The table lists the surface energy relative to the bulk and H2, electron affinity and minimum direct gap of 8 films that contain tin. All values were calculated with PBE in VASP.

\begin{tabular}{lrrrrr}
\hline
crystal & crystal structure & film & surface energy against bulk and H2 (J/m²) & electron affinity (eV) & minimum direct gap (eV) \\
\hline
GeSn(110) & zinc blende & 8.8 Å, H-capped & 0.415 & 3.99 & 0.556 \\
Si2GeSn3(010) & Imm2 & 4.3 Å, H-capped & 0.309 & 3.90 & 0.603 \\
Si3GeSn2(100) & Imm2 & 8.3 Å, H-capped & 0.213 & 3.74 & 0.739 \\
Si3Ge2Sn(100) & Imm2 & 6.1 Å, H-capped & 0.210 & 3.54 & 1.086 \\
Si3Sn(10-10) & P-3m1 & 3.5 Å, H-capped & 0.130 & 3.57 & 1.133 \\
SiSn(110) & zinc blende & 8.6 Å, H-capped & 0.284 & 3.47 & 1.260 \\
Si4GeSn(010) & Imm2 & 4.0 Å, H-capped & 0.179 & 3.28 & 1.531 \\
Si2GeSn(11-20) & R3m & 4.1 Å, H-capped & 0.154 & 3.10 & 1.973 \\
\hline
\end{tabular}

A trend links the two properties. When the minimum direct gap is larger, the surface energy relative to the bulk and H2 is usually lower. An exception is SiSn(110). Its minimum direct gap of 1.260 eV is larger than the 1.086 eV of Si3Ge2Sn(100). Its surface energy relative to the bulk and H2 of 0.284 J/m² is higher than the 0.210 J/m² of Si3Ge2Sn(100).

Another exception involves Si4GeSn(010) and Si3Sn(10-10). Si4GeSn(010) has the larger minimum direct gap, with 1.531 eV compared with 1.133 eV for Si3Sn(10-10). Even so, its surface energy relative to the bulk and H2 of 0.179 J/m² is higher than the 0.130 J/m² of Si3Sn(10-10). For surface energy relative to the bulk and H2, GeSn(110) stands at the top with 0.415 J/m². Si3Sn(10-10) stands at the bottom with 0.130 J/m².